# Table of mean nearest-neighbour distance, maximum zone-centre phonon frequency without LO shift and minimum optical phonon frequency for crystals that contain tin

Below are mean nearest-neighbour distance, maximum zone-centre phonon frequency without LO shift and minimum optical phonon frequency for 11 crystals that contain tin. Every value comes from PET-MAD-S 1.6 calculations done in UPET 0.3.1.

| crystal | structure | mean nearest-neighbour distance (Å) | max. phonon at Γ, no LO shift (cm⁻¹) | min. optical phonon at Γ (cm⁻¹) |
|---|---|---|---|---|
| HfTiNi2Sn2 | Pmn2_1 | 2.560 | 261.36 | 78 |
| InSn3 | Cu3Au type | 3.362 | 87.05 | -54 |
| InAuPd2Sn2 | P-3m1 | 2.784 | 174.96 | 38 |
| Cd2SnPb2S5 | R3m | 2.826 | 258.27 | 34 |
| Si2GeSn | P-4m2 | 2.478 | 376.83 | 86 |
| CaSn3 | Cu3Au type | 3.348 | 182.29 | -31 |
| Cu2ZnSnSe4 | I-42m | 2.441 | 215.54 | 61 |
| CaCdSn2 | Amm2 | 3.038 | 196.12 | 15 |
| ZnSnAs2 | I-42d | 2.504 | 236.12 | 72 |
| Si7Sn | R3 | 2.374 | 468.03 | 103 |
| Si5Sn | I-4m2 | 2.408 | 483.40 | 96 |

Crystals with a higher maximum zone-centre phonon frequency without LO shift tend to have a higher minimum optical phonon frequency as well, though not in every case. Not every pair follows the tendency. The maximum zone-centre phonon frequency without LO shift of Cd2SnPb2S5 is higher than that of Cu2ZnSnSe4 (258.27 cm⁻¹ versus 215.54 cm⁻¹), while its minimum optical phonon frequency of 34 cm⁻¹ is lower than the 61 cm⁻¹ of Cu2ZnSnSe4. Range of maximum zone-centre phonon frequency without LO shift: from 87.05 cm⁻¹ for InSn3 up to 483.40 cm⁻¹ for Si5Sn. Where the table lists a negative phonon frequency, read it as imaginary. Such a mode means that this form of the structure is not stable.